### Electron affinity, minimum direct gap and ionisation energy of films that contain selenium

For 16 films that contain selenium, the table gives electron affinity, minimum direct gap and ionisation energy as calculated with PBEsol in GPAW 26.7.0. All structures had first been relaxed, using r2SCAN.

```json
[
  {"crystal": "ZrSeS(110)", "crystal structure": "Imma", "film": "10.7 Å", "electron affinity (eV)": 5.2, "minimum direct gap (eV)": 0.563, "ionisation energy (eV)": 5.8},
  {"crystal": "ZnIn2Se4(101)", "crystal structure": "I-42m", "film": "5.1 Å", "electron affinity (eV)": 4.7, "minimum direct gap (eV)": 1.634, "ionisation energy (eV)": 6.1},
  {"crystal": "Cd3SeS2(010)", "crystal structure": "Imm2", "film": "12.6 Å", "electron affinity (eV)": 4.6, "minimum direct gap (eV)": 1.230, "ionisation energy (eV)": 5.9},
  {"crystal": "MgCd5SeS5(10-10)", "crystal structure": "P31m", "film": "18.6 Å", "electron affinity (eV)": 4.6, "minimum direct gap (eV)": 1.550, "ionisation energy (eV)": 6.1},
  {"crystal": "Mg5Te3Se2(100)", "crystal structure": "C2/m", "film": "4.6 Å", "electron affinity (eV)": 4.2, "minimum direct gap (eV)": 1.510, "ionisation energy (eV)": 5.4},
  {"crystal": "NaInSe2(11-20)", "crystal structure": "R-3m", "film": "9.9 Å", "electron affinity (eV)": 4.0, "minimum direct gap (eV)": 0.901, "ionisation energy (eV)": 4.9},
  {"crystal": "BiSeI(010)", "crystal structure": "Pnma", "film": "6.3 Å", "electron affinity (eV)": 3.9, "minimum direct gap (eV)": 1.366, "ionisation energy (eV)": 5.3},
  {"crystal": "BeCd4Te3Se2(010)", "crystal structure": "Cm", "film": "6.5 Å", "electron affinity (eV)": 3.8, "minimum direct gap (eV)": 1.689, "ionisation energy (eV)": 5.5},
  {"crystal": "Cd3TeSeS(100)", "crystal structure": "Imm2", "film": "4.4 Å", "electron affinity (eV)": 3.6, "minimum direct gap (eV)": 1.813, "ionisation energy (eV)": 5.4},
  {"crystal": "Cd4TeSeS2(010)", "crystal structure": "Cm", "film": "4.3 Å", "electron affinity (eV)": 3.5, "minimum direct gap (eV)": 2.443, "ionisation energy (eV)": 5.9},
  {"crystal": "Mg4Se3S(11-20)", "crystal structure": "P-6m2", "film": "6.7 Å", "electron affinity (eV)": 3.4, "minimum direct gap (eV)": 2.305, "ionisation energy (eV)": 5.7},
  {"crystal": "ZnSe(10-10)", "crystal structure": "wurtzite", "film": "3.5 Å", "electron affinity (eV)": 3.2, "minimum direct gap (eV)": 2.506, "ionisation energy (eV)": 5.7},
  {"crystal": "Pb3Se2S(010)", "crystal structure": "Immm", "film": "6.0 Å", "electron affinity (eV)": 3.1, "minimum direct gap (eV)": 1.382, "ionisation energy (eV)": 4.5},
  {"crystal": "Pb2SeS(110)", "crystal structure": "P4/mmm", "film": "6.0 Å", "electron affinity (eV)": 3.0, "minimum direct gap (eV)": 1.484, "ionisation energy (eV)": 4.5},
  {"crystal": "NaLuSeS(110)", "crystal structure": "I4_1md", "film": "11.9 Å", "electron affinity (eV)": 2.9, "minimum direct gap (eV)": 2.080, "ionisation energy (eV)": 4.9},
  {"crystal": "Na2Se(110)", "crystal structure": "antifluorite", "film": "4.8 Å", "electron affinity (eV)": 2.2, "minimum direct gap (eV)": 2.223, "ionisation energy (eV)": 4.4}
]
```

Electron affinity and ionisation energy tend to rise together, with a larger electron affinity mostly paired with a higher ionisation energy. One exception is NaInSe2(11-20). Its electron affinity is larger than that of ZnSe(10-10), 4.0 eV against 3.2 eV, but its ionisation energy is lower, 4.9 eV against 5.7 eV.